Below are calculated values of the work function and density of states near the Fermi level for 8 films with (110) faces. The method is PBE, and the program is Quantum ESPRESSO. The crystal structures had been relaxed with PBEsol before these calculations.

<table>
<tr><th>crystal</th><th>crystal structure</th><th>film</th><th>work function (eV)</th><th>DOS within 0.2 eV of the Fermi level (states/eV per atom)</th></tr>
<tr><td>Li(110)</td><td>–</td><td>11 Å, Li at the surface</td><td>2.959</td><td>0.52</td></tr>
<tr><td>Li5Cd2(110)</td><td>–</td><td>11 Å, Cd at the surface</td><td>3.838</td><td>0.52</td></tr>
<tr><td>MgAu(110)</td><td>CsCl type</td><td>11.5 Å</td><td>4.095</td><td>0.35</td></tr>
<tr><td>Ti2HgSn(110)</td><td>–</td><td>7 Å, Hg at the surface</td><td>4.187</td><td>1.32</td></tr>
<tr><td>MnPtSb(110)</td><td>half-Heusler</td><td>10.9 Å</td><td>4.531</td><td>0.37</td></tr>
<tr><td>Rh(110)</td><td>–</td><td>13 Å, Rh at the surface</td><td>4.662</td><td>1.49</td></tr>
<tr><td>ZnCo2Ge(110)</td><td>Heusler</td><td>8.0 Å</td><td>4.839</td><td>0.80</td></tr>
<tr><td>Au(110)</td><td>bcc</td><td>9.2 Å</td><td>5.119</td><td>0.31</td></tr>
</table>

In this table, the density of states near the Fermi level and the work function show no clear relation. The density of states near the Fermi level is highest for Rh(110), with 1.49 states/eV per atom. It is lowest for Au(110), with 0.31 states/eV per atom.